**Survey of lattice parameter c and lattice parameter b across crystals of space group P2_1/m that contain tungsten**

The table below lists the lattice parameter c and lattice parameter b of 6 crystals of space group P2_1/m that contain tungsten, calculated with MACE-MPA-0 in MACE 0.3.16.

| crystal | c (Å) | b (Å) |
|---|---|---|
| TaW | 5.3539 | 4.578 |
| NbWSi4 | 7.9469 | 4.581 |
| WMoO6 | 6.7190 | 5.406 |
| WMo | 5.2517 | 4.476 |
| TiW | 5.3187 | 4.505 |
| NbW | 5.3883 | 4.555 |

On the whole, a larger lattice parameter c is accompanied by a larger lattice parameter b. One departure from the trend concerns NbWSi4 and WMoO6. With 7.9469 Å against 6.7190 Å, NbWSi4 has the larger lattice parameter c, but its lattice parameter b (4.581 Å) is smaller than that of WMoO6 (5.406 Å).